Calculated mean nearest-neighbour distance, work function and band gap for films with (010) faces that contain nitrogen

Listed below are 7 films with (010) faces that contain nitrogen together with their mean nearest-neighbour distance, work function and band gap, as obtained from calculations with PBE in the unnamed plane-wave code.

| crystal | crystal structure | film | mean nearest-neighbour distance (Å) | work function (eV) | band gap (eV) |
|---|---|---|---|---|---|
| ZrHfN2(010) | C2/m | 6.5 Å | 2.15 | 3.265 | 0.0 |
| ZrTi7N4(010) | Amm2 | 3.5 Å | 2.03 | 3.730 | 0.0 |
| YSc2N3(010) | C2/m | 4.9 Å | 2.21 | 2.862 | 0.0 |
| Ta6CN5(010) | Amm2 | 13.7 Å | 2.05 | 4.574 | 0.0 |
| Ti3WCN(010) | Imm2 | 4.3 Å | 2.06 | 3.485 | 0.0 |
| Hf2TiCN2(010) | Imm2 | 11.3 Å | 2.18 | 2.717 | 0.0 |
| Nb2CN(010) | C2/m | 7.9 Å | 2.12 | 3.645 | 0.0 |

The crystals YSc2N3(010) and ZrTi7N4(010) mark the two ends of the range in mean nearest-neighbour distance, with 2.21 Å and 2.03 Å, respectively. As a rule, though not without exceptions, a larger mean nearest-neighbour distance is accompanied by a smaller work function. The trend does not hold for all pairs. The mean nearest-neighbour distance of YSc2N3(010) is larger than that of Hf2TiCN2(010) (2.21 Å against 2.18 Å), but its work function is larger (2.862 eV against 2.717 eV).